The table below lists the minimum optical phonon frequency, Debye temperature, elastic constant C13 and basal-plane Drude plasma energy of 17 crystals of space group P4/mmm. All values were calculated with PBEsol in VASP 6.6.1.

| crystal | min. optical phonon at Γ (cm⁻¹) | elastic Debye temperature (K) | C13 (GPa) | basal-plane Drude plasma energy (eV) |
|---|---|---|---|---|
| TiTaB2 | 200.6 | 568.74 | 78.27 | 6.3 |
| VWSi4 | 194.2 | 678.95 | 96.85 | 3.9 |
| NiMo | 184.3 | 453.41 | 217.78 | 7.4 |
| FePd | 174.9 | 416.87 | 149.71 | 6.6 |
| HfTaCN | 147.0 | 553.71 | 120.90 | 8.0 |
| Co3Cu | 146.8 | 470.44 | 183.49 | 6.4 |
| Ru2WMo | 123.4 | 421.02 | 262.93 | 9.1 |
| Al3Cu2Ru | 121.4 | 508.12 | 109.31 | 6.0 |
| NiPt2Ru | 114.8 | 386.96 | 215.59 | 7.0 |
| NiPt2Os | 113.9 | 367.07 | 235.58 | 6.9 |
| NiAgIr2 | 111.3 | 333.83 | 211.86 | 7.2 |
| Ti3AlCu2 | 110.2 | 424.09 | 117.07 | 4.8 |
| Ti3Ru2W | 101.7 | 426.96 | 144.68 | 6.1 |
| Sc3AlCu2 | 100.8 | 404.02 | 75.80 | 4.1 |
| TaMo2 | 81.6 | 382.42 | 166.60 | 7.5 |
| Ta3Ru2W | 81.1 | 320.17 | 189.05 | 4.3 |
| ZrTaGe2 | 69.8 | 319.59 | 38.47 | 4.2 |

Among these crystals, the Debye temperature is highest for VWSi4 (678.95 K) and lowest for ZrTaGe2 (319.59 K). When the crystals are compared, those with a higher minimum optical phonon frequency usually also show a higher Debye temperature, though there may be exceptions. FePd departs from this tendency: its minimum optical phonon frequency is higher than that of Al3Cu2Ru (174.9 cm⁻¹ against 121.4 cm⁻¹), yet its Debye temperature is lower (416.87 K against 508.12 K). A further exception is NiPt2Ru. Its minimum optical phonon frequency is higher than that of Ti3Ru2W (114.8 cm⁻¹ compared with 101.7 cm⁻¹), yet its Debye temperature (386.96 K) is lower than that of Ti3Ru2W (426.96 K).